Here is a table of 19 point defects in crystals that contain germanium with their density of states near the Fermi level and defect formation energy, all calculated with PBE in CP2K.

| crystal | crystal structure | defect | DOS within 0.4 eV of the Fermi level (states/eV per atom) | defect formation energy (eV) |
|---|---|---|---|---|
| WMoSi3Ge | P2_1/m | Si-on-W antisite, cell of 24 atoms | 0.33 | 4.3 |
| Si6Ge5C | P3m1 | C interstitial, cell of 37 atoms | 0.12 | 3.6 |
| TaW3Si7Ge | Cm | W vacancy (site 1 of 3), cell of 35 atoms | 0.24 | 3.5 |
| Si4Ge6SnPb | Pm | Pb interstitial, cell of 25 atoms | 0.22 | 3.4 |
| Pt4SiGe | Cmmm | Pt-on-Si antisite, cell of 24 atoms | 0.40 | 3.2 |
| W3Si5Ge | Cm | Si vacancy (site 2 of 5), cell of 26 atoms | 0.33 | 2.4 |
| MoGe2 | Pnma | Ge vacancy (8-fold site), cell of 23 atoms | 0.43 | 2.1 |
| SrPd2Ge2 | I4/mmm | Ge vacancy, cell of 24 atoms | 0.52 | 1.7 |
| Si4GeC3 | P-43m | C interstitial, cell of 33 atoms | 0.05 | 1.0 |
| Si3Ge2Sn2C3 | P3m1 | Li interstitial, cell of 31 atoms | 0.13 | 0.8 |
| VGe3 | Pm-3n | V vacancy, cell of 31 atoms | 0.63 | 0.8 |
| Pd6Si2Ge | P3 | Ge-on-Si antisite (site 2 of 2), cell of 27 atoms | 0.23 | 0.6 |
| Ge3C | P3m1 | Ge vacancy (site 6 of 6), cell of 31 atoms | 0.19 | 0.5 |
| PdPtGe | Pm | Pt vacancy (site 2 of 3), cell of 26 atoms | 0.25 | 0.3 |
| CaZn4CdGe2 | R-3m | Zn-on-Ge antisite, cell of 32 atoms | 0.33 | 0.2 |
| SiGe2Pb | P3m1 | Si vacancy, cell of 35 atoms | 0.22 | 0.0 |
| Si3Ge5C4 | Pm | C vacancy (site 4 of 4), cell of 23 atoms | 0.12 | -0.9 |
| PdIrGe | P4/nmm | Pd-on-Ir antisite, cell of 24 atoms | 0.60 | -0.9 |
| Si2GeC | P3m1 | O interstitial, cell of 33 atoms | 0.13 | -1.8 |

For these crystals, knowing the density of states near the Fermi level does not help much in guessing the defect formation energy. The density of states near the Fermi level is highest for the V vacancy in VGe3, with 0.63 states/eV per atom, and lowest for the C interstitial in Si4GeC3, with 0.05 states/eV per atom. Atoms are exchanged with the pure elements in these defect energies, and all defects are neutral.